## Calculated band gaps of crystals of space group P-6m2 that contain oxygen

For 9 crystals of space group P-6m2 that contain oxygen, the table gives the band gaps as calculated with PBE in FLEUR MaX-R8.1. Only the mean atomic mass is taken directly from the formula.

| crystal | mean atomic mass (u) | band gap (eV) |
|---|---|---|
| Mg2ZnO3 | 27.00 | 1.9 |
| MgCuO2 | 29.96 | 0.0 |
| MgZnO2 | 30.42 | 1.2 |
| AlGaIn2O6 | 42.23 | 1.6 |
| YAgO2 | 57.19 | 0.0 |
| Mn2TeO | 63.37 | 0.0 |
| TaInO2 | 81.94 | 0.0 |
| Y2Te2O | 89.80 | 0.6 |
| Cs6IClO2 | 99.18 | 1.7 |

Across these crystals, the band gap gives no clear indication of the mean atomic mass.